Computed change in volume per atom, distance to the site's neighbours and maximum gap near the Fermi level of point defects in crystals that contain aluminium

Below are 11 point defects in crystals that contain aluminium with their change in volume per atom, distance to the site's neighbours and maximum gap near the Fermi level. Each value was calculated in the unnamed code with r2SCAN.

```
crystal      crystal structure                                             defect  change in volume (%)  mean distance to neighbours (Å)  max. gap near the Fermi level (eV)
Al4SnO8                   C2/m                         Cl-doped, cell of 39 atoms                 4.119                           2.4309                               3.768
LiZrAlPd                 F-43m                         Hf-doped, cell of 32 atoms                -0.252                           2.7325                               0.893
AlGaIn2O6                P-6m2                         Zr-doped, cell of 30 atoms                 0.938                           2.1484                               2.711
Zn3Al2SnO8                  Cm                         Pb-doped, cell of 28 atoms                 6.778                           2.1907                               0.977
Al3In5As4P4                 Cm                         Cd-doped, cell of 32 atoms                -0.311                           2.5909                               0.992
AlGa2In2P5                  Cm                         As-doped, cell of 30 atoms                 0.756                           2.4624                               1.770
LaAlO3                    R-3c                                             25% Pb                13.954                           2.2790                               2.034
AlGaInAsP2                  Cm                         Ge-doped, cell of 36 atoms                 0.699                           2.4580                               1.377
Y2ScAlN4                   R3m                                           8.33% Ti                -2.024                           2.1998                               0.239
AlGa2N3                   Imm2                                             25% Sn                 6.961                           2.1339                               1.897
Al4SbAs3                 P-42m  3.12% Si, +1.5% biaxial strain in the (001) plane                -0.209                           2.4920                               0.919
```

The table shows a trend. Where the change in volume per atom is larger, the maximum gap near the Fermi level is mostly larger. Compare Pb-doped Zn3Al2SnO8 and As-doped AlGa2In2P5. Pb-doped Zn3Al2SnO8 has the larger change in volume per atom, 6.778 % against 0.756 %. But its maximum gap near the Fermi level is smaller, 0.977 eV against 1.770 eV.